A table of density and volume per atom for crystals of space group P4/mmm

For 9 crystals of space group P4/mmm, the table gives the density and volume per atom. These are calculated values, obtained with SevenNet-l3i5 in SevenNet. Unlike the other columns, the mean atomic mass is taken from the formula rather than calculated.

```
crystal	density (g/cm³)	volume per atom (Å³)	mean atomic mass (u)
SrCuO2	5.609	13.557	45.8
Sr2CaSn3O9	5.761	13.746	47.7
Fe2CuPdN	8.541	11.497	59.1
AgSbSe2	6.694	24.035	96.9
CoRuSi2	7.425	12.087	54.0
Fe2NiPt	12.038	12.604	91.4
ZrTiN2	6.253	11.094	41.8
Sc3GaN4	4.832	11.196	32.6
RbRu2BiO6	7.744	12.708	59.3
```

The density and the mean atomic mass tend to move in the same direction here, so crystals with a higher density generally have a higher mean atomic mass. One exception is Fe2CuPdN, with a density of 8.541 g/cm³ and a mean atomic mass of 59.1 u, compared with AgSbSe2, with a density of 6.694 g/cm³ and a mean atomic mass of 96.9 u. Its density is higher, but its mean atomic mass is lower. For AgSbSe2 the atoms are heavier than for Fe2CuPdN, but the volume per atom is larger as well, 24.035 Å³ against 11.497 Å³. This extra room is what makes AgSbSe2 the less dense crystal. The density is highest for Fe2NiPt, with 12.038 g/cm³, and lowest for Sc3GaN4, with 4.832 g/cm³.